# Computed volume per atom and shear modulus of some crystals that contain silicon

Calculations with SevenNet-l3i5 in SevenNet give the volume per atom and shear modulus of the 9 crystals that contain silicon collected in the table.

```
crystal             volume per atom (Å³)  shear modulus (GPa)
Si3N4 (I-43d)                      9.749               150.82
Mn2Ni4HgSi (R-3m)                 12.722                24.33
SiC (R3m)                         10.497               124.94
Si5Ge6Sn (Cm)                     22.959                33.39
Si3Ge3N8 (R3)                     10.652               118.28
TaReSi2Pb2 (C2/m)                 18.239                40.75
TiSiPb2O6 (P4/mmm)                11.498                94.56
TiIrRu2Si4 (Pm)                   13.619                50.65
CoNi3Si2Ge2 (Pm)                  12.765                45.40
```

By and large, the shear modulus falls as the volume per atom rises in this table, so that a larger volume per atom usually means a lower shear modulus. An exception is TaReSi2Pb2: its volume per atom is larger than that of Mn2Ni4HgSi (18.239 Å³ against 12.722 Å³), yet its shear modulus is higher (40.75 GPa against 24.33 GPa). The highest shear modulus in the table belongs to Si3N4, at 150.82 GPa, and the lowest to Mn2Ni4HgSi, at 24.33 GPa.